## Results for strontium-doped crystals that contain oxygen: change in volume per atom, distance to the site's neighbours and gap between filled and empty levels

The table lists change in volume per atom, distance to the site's neighbours and gap between filled and empty levels for 6 strontium-doped crystals that contain oxygen. All values were calculated with HSE06 in the unnamed code.

\begin{tabular}{lrrrrr}
\hline
crystal & crystal structure & defect & change in volume (\%) & mean distance to neighbours (Å) & gap between filled and empty levels (eV) \\
\hline
KNbO3 & Amm2 & Sr-doped, cell of 30 atoms & -2.34 & 2.774 & 0.00 \\
BaTiO3 & P4mm & Sr-doped, cell of 40 atoms & -1.04 & 2.801 & 3.38 \\
CaHf2PbO6 & Imm2 & Sr-doped, cell of 40 atoms & 0.76 & 2.558 & 4.52 \\
La3NbO7 & Pnma & Sr-doped, cell of 44 atoms & 0.79 & 2.564 & 1.85 \\
CaAl2O4 & P2\_1/m & Sr-doped, cell of 28 atoms & 1.89 & 2.489 & 6.79 \\
YTaO4 & P2/c & Sr-doped, cell of 24 atoms & 4.51 & 2.536 & 0.00 \\
\hline
\end{tabular}

Sr-doped YTaO4 has the largest change in volume per atom in the table, 4.51 %. Sr-doped KNbO3 has the smallest change in volume per atom, -2.34 %. A larger distance to the site's neighbours goes with a smaller change in volume per atom in most cases here. Compare Sr-doped BaTiO3 and Sr-doped KNbO3. The distance to the site's neighbours is larger for Sr-doped BaTiO3 (2.801 Å) than for Sr-doped KNbO3 (2.774 Å). The change in volume per atom is larger for Sr-doped BaTiO3 (-1.04 %) than for Sr-doped KNbO3 (-2.34 %).